The table lists mean nearest-neighbour distance and minimum direct gap for 14 films with (11-20) faces that contain phosphorus, all computed with PBEsol in VASP.

\begin{tabular}{lrrrr}
\hline
crystal & crystal structure & film & mean nearest-neighbour distance (Å) & minimum direct gap (eV) \\
\hline
HgP2(11-20) & P6\_3/mmc & 4.9 Å & 2.4928 & 1.1 \\
Cd2PCl(11-20) & P3m1 & 8.6 Å & 2.4898 & 0.9 \\
AlGaIn3P5(11-20) & R3m & 6.1 Å & 2.4138 & 0.7 \\
Al3In2As2P3(11-20) & R3m & 8.1 Å & 2.3984 & 1.5 \\
Al3In2AsP4(11-20) & R3m & 8.0 Å & 2.3878 & 1.5 \\
AlGa2SbP2(11-20) & – & 8 Å, Sb at the surface & 2.3876 & 1.2 \\
Al5As2P3(11-20) & R3m & 7.9 Å & 2.3667 & 1.4 \\
AlGa3AsP3(11-20) & R3m & 5.8 Å & 2.3513 & 0.4 \\
Ga3As2P(11-20) & P3m1 & 3.9 Å & 2.3468 & 1.8 \\
GaAlP2(11-20) & R3m & 5.8 Å & 2.3373 & 0.4 \\
Ga5As2P3(11-20) & R3m & 3.9 Å & 2.3213 & 1.9 \\
GaP(11-20) & wurtzite & 7.7 Å & 2.3169 & 1.8 \\
Ga2In2AsP2N(11-20) & – & 8 Å, N at the surface & 2.1931 & 1.0 \\
BeSiP2(11-20) & R3m & 7.2 Å & 2.1448 & 0.9 \\
\hline
\end{tabular}

I see no consistent link between the mean nearest-neighbour distance and the minimum direct gap in these data. With almost equal mean nearest-neighbour distance (2.3468 Å and 2.3373 Å), Ga3As2P(11-20) and GaAlP2(11-20) still differ clearly in minimum direct gap (1.8 eV and 0.4 eV).